Calculated elastic constant C33 and c-axis lattice thermal conductivity at 300 K of crystals that contain calcium

This entry covers 7 crystals that contain calcium. Their elastic constant C33 and c-axis lattice thermal conductivity at 300 K were calculated with PET-OMat-S, using UPET.

| crystal | C33 (GPa) | c-axis lattice thermal conductivity at 300 K (W/(m K)) |
|---|---|---|
| CaClF (P4/nmm) | 49.7 | 1.4 |
| BaCaLi2Bi2 (P-3m1) | 50.2 | 1.8 |
| Ca2PCl (R-3m) | 52.0 | 1.3 |
| BaCaLi2Sb2 (P-3m1) | 58.4 | 1.6 |
| CaMg2Sb2 (P-3m1) | 66.0 | 4.2 |
| CaMg2AsP (P3m1) | 87.9 | 3.9 |
| CaMg2P2 (P-3m1) | 94.3 | 6.1 |

The highest elastic constant C33 here is 94.3 GPa, for CaMg2P2. The lowest is 49.7 GPa, for CaClF. Where the elastic constant C33 is higher, the c-axis lattice thermal conductivity at 300 K is mostly higher too. Ca2PCl has a higher elastic constant C33 than CaClF, at 52.0 GPa against 49.7 GPa. Yet its c-axis lattice thermal conductivity at 300 K is lower, at 1.3 W/(m K) against 1.4 W/(m K). The mean elastic constant C33 is 82.7 GPa for the 3 crystals that contain magnesium. It is 52.6 GPa for the remaining ones.

Some of these crystals exist only on paper. The calculations do not tell which of them can be made.